Here are 10 crystals of space group I-4m2, each with its elastic constant C12, elastic constant C13 and density. The numbers come from calculations with PET-OMat-S, run in UPET 0.3.1.

```
crystal,C12 (GPa),C13 (GPa),density (g/cm³)
Be4CdSe3S2,26,51.7,4.1
Sc5In2N7,74,112.9,4.4
Si2SnC3,26,109.7,4.8
Ga5SbAs2P2,21,42.1,4.8
SiGe9,14,36.8,4.8
LaEuP2O8,22,72.7,4.8
YAl2Ga4AsN8,230,115.4,5.0
NaFeNiAs2,46,37.8,5.5
Ge3SnPb2,17,31.0,6.4
SrNiAgAs2,45,54.2,6.7
```

Of all the crystals here, YAl2Ga4AsN8 has the highest elastic constant C12, at 230 GPa. SiGe9 has the lowest, at 14 GPa. In most cases, the crystals with the higher elastic constant C12 also show the higher elastic constant C13. NaFeNiAs2 and LaEuP2O8 go against this tendency. NaFeNiAs2 has the higher elastic constant C12, 46 GPa against 22 GPa. Yet its elastic constant C13 is lower, 37.8 GPa against 72.7 GPa. Split the table in two. The 4 crystals that contain arsenic average 86 GPa in elastic constant C12, and the remaining ones average 30 GPa.